The table below gives the density of states near the Fermi level and distance to the site's neighbours of 11 point defects in crystals that contain sulfur, all calculated with PBE in GPAW.

```
crystal     crystal structure                             defect  DOS within 0.4 eV of the Fermi level (states/eV per atom)  mean distance to neighbours (Å)
Ti3SeS2                 P-6m2                            16.7% V                                                       0.51                             2.48
HfTeS2                      –                      25% Bi, sheet                                                       0.20                             2.97
Li2Mg3As2S             P4/mmm         Si-doped, cell of 32 atoms                                                       0.21                             2.76
TaS2                        –                      25% In, sheet                                                       0.39                             2.60
ScVSi2S2                 P4mm         Cr-doped, cell of 24 atoms                                                       0.41                             2.60
MnGa2S4                     –  Cu-doped, sheet, cell of 28 atoms                                                       0.29                             2.29
Cd3Se2S                 P-3m1         Ga-doped, cell of 24 atoms                                                       0.10                             2.76
TaWS4                       –                    12.5% Cl, sheet                                                       0.27                             2.52
TaPbS2               P6_3/mmc                              25% O                                                       0.33                             2.22
ReWMo2S8                    –                    16.7% Nb, sheet                                                       0.17                             2.45
Pd2Te2SeS                  Pm          I-doped, cell of 24 atoms                                                       0.46                             2.80
```

The density of states near the Fermi level is highest for Ti3SeS2 with 16.7% V and lowest for Ga-doped Cd3Se2S, the two values being 0.51 states/eV per atom and 0.10 states/eV per atom. No consistent connection between the density of states near the Fermi level and the distance to the site's neighbours can be seen among these crystals.